Listed here are 19 point defects in crystals that contain lithium together with their density of states near the Fermi level and defect formation energy, which were computed with PBE using VASP.

| crystal | crystal structure | defect | DOS within 0.4 eV of the Fermi level (states/eV per atom) | defect formation energy (eV) |
|---|---|---|---|---|
| Li4CuAgBi2 | R3m | Li-on-Ag antisite, cell of 32 atoms | 0.09 | -0.681 |
| LiPdPt6 | P4/mmm | B interstitial, cell of 33 atoms | 0.99 | -0.467 |
| Li2Mg4NiPt | R-3m | Pt-on-Mg antisite (next to 4 Li, 1 Ni and 3 Pt), cell of 32 atoms | 0.41 | -0.391 |
| Li2ZnSi3 | P3m1 | Li-on-Si antisite (next to 3 Li and 4 Si), cell of 24 atoms | 0.23 | 0.255 |
| LiAl2Ni | Heusler | Li vacancy, cell of 31 atoms | 0.27 | 0.342 |
| Li2Zn2GaSb | Pm | Ga-on-Sb antisite (next to 6 Li and 5 Zn), cell of 36 atoms | 0.24 | 0.414 |
| LiPd2Sb | Heusler | Li-on-Sb antisite, cell of 32 atoms | 0.42 | 0.534 |
| Li | bcc | Li vacancy, cell of 53 atoms | 0.49 | 0.563 |
| Li2PtSb | F-43m | Li-on-Pt antisite, cell of 32 atoms | 0.28 | 0.596 |
| LiRuSn4 | I4/mcm | Li-on-Ru antisite, cell of 24 atoms | 0.35 | 0.757 |
| LiYGa4 | P-6m2 | Li vacancy, cell of 35 atoms | 0.12 | 0.903 |
| LiAg | P3m1 | Ag vacancy (site 2 of 2), cell of 35 atoms | 0.34 | 0.903 |
| Li3Al2Pd3 | Pmm2 | Al vacancy (site 1 of 2), cell of 31 atoms | 0.38 | 1.308 |
| Li4Fe3MoP4 | Amm2 | Li vacancy (next to 3 Fe, 4 Li, 1 Mo and 5 P), cell of 23 atoms | 0.54 | 1.505 |
| LiTiO2 | I4_1/amd | Li vacancy, cell of 31 atoms | 0.36 | 1.511 |
| Li2CuS2 | P-4m2 | Cu-on-Li antisite (site 1 of 2), −1.5% biaxial strain in the (001) plane, cell of 30 atoms | 0.51 | 1.562 |
| Li2LaAl | Heusler | La-on-Al antisite, cell of 32 atoms | 0.51 | 2.443 |
| LiBC5 | Amm2 | B interstitial, cell of 29 atoms | 0.09 | 3.965 |
| LiInMo3O8 | P3m1 | O vacancy (next to 1 In, 1 Li and 2 Mo), cell of 25 atoms | 0.04 | 4.674 |

Of all the crystals in the table, the O vacancy in LiInMo3O8 shows the highest defect formation energy (4.674 eV) and the Li-on-Ag antisite in Li4CuAgBi2 the lowest (-0.681 eV). The defect formation energy and the density of states near the Fermi level show no clear relation to each other in this table. Averaged over the 3 entries that contain platinum, the defect formation energy is -0.087 eV, compared with 1.310 eV for the rest. Each defect is taken as neutral, and its energy is referred to the pure elements as the source and sink of atoms.